### Results for crystals of space group P4/mmm: volume per atom and density of states near the Fermi level

Below are the volume per atom and density of states near the Fermi level for 11 crystals of space group P4/mmm. I obtained every value from PBE calculations run in GPAW 26.7.0.

```
crystal   volume per atom (Å³)  DOS within 0.2 eV of the Fermi level (states/eV per atom)
TaCo6W                    11.9                                                      0.908
Cr2FeRuN                  10.8                                                      1.263
MgCdAg2                   18.9                                                      0.263
TiTaSiC                   14.0                                                      0.449
TaVRu2                    14.8                                                      1.013
BaGa4Cu3                  19.5                                                      0.452
NaScPd2                   19.3                                                      0.356
ZnInAg6                   18.0                                                      0.300
TiGa5Co                   15.6                                                      0.440
K2FeCuH6                  11.4                                                      0.454
MgPd                      16.1                                                      0.328
```

I see a general tendency for a higher density of states near the Fermi level to go with a smaller volume per atom. The trend fails for BaGa4Cu3 and MgPd. BaGa4Cu3 leads in density of states near the Fermi level, 0.452 states/eV per atom to 0.328 states/eV per atom, and yet its volume per atom of 19.5 Å³ is larger than the 16.1 Å³ of MgPd. Among these results, MgCdAg2 has the lowest density of states near the Fermi level (0.263 states/eV per atom) and Cr2FeRuN the highest density of states near the Fermi level (1.263 states/eV per atom).